Here are static permittivity, Poisson's ratio, lattice parameter a and Debye temperature of 11 crystals of space group Pm-3m that contain chlorine. Every number comes from a PBEsol calculation in Quantum ESPRESSO.

| crystal | static relative permittivity | Poisson's ratio | a (Å) | elastic Debye temperature (K) |
|---|---|---|---|---|
| Mg3PCl3 | 14.5 | 0.228 | 5.19 | 470 |
| Li4BrCl3 | 15.0 | 0.227 | 5.16 | 373 |
| Ca3AsCl3 | 10.8 | 0.229 | 5.69 | 351 |
| K4H3Cl | 9.8 | 0.236 | 5.87 | 292 |
| Na4BrCl3 | 6.5 | 0.256 | 5.70 | 277 |
| Sr3AsCl3 | 10.4 | 0.237 | 6.02 | 270 |
| K4HCl3 | 11.6 | 0.265 | 6.14 | 251 |
| Sr3SbCl3 | 16.0 | 0.239 | 6.21 | 240 |
| Na4Br3Cl | 7.1 | 0.261 | 5.86 | 231 |
| CsK3Cl4 | 6.9 | 0.288 | 6.45 | 194 |
| Rb4Br3Cl | 5.7 | 0.285 | 6.78 | 145 |

The highest Poisson's ratio in the table belongs to CsK3Cl4 (0.288), the lowest to Li4BrCl3 (0.227). As Poisson's ratio goes up, Debye temperature mostly goes down: entries with a higher Poisson's ratio usually show a lower Debye temperature. The tendency breaks for Mg3PCl3 and Li4BrCl3. Although the Poisson's ratio of Mg3PCl3 (0.228) is higher than that of Li4BrCl3 (0.227), the Debye temperature of Mg3PCl3 (470 K) is higher than that of Li4BrCl3 (373 K).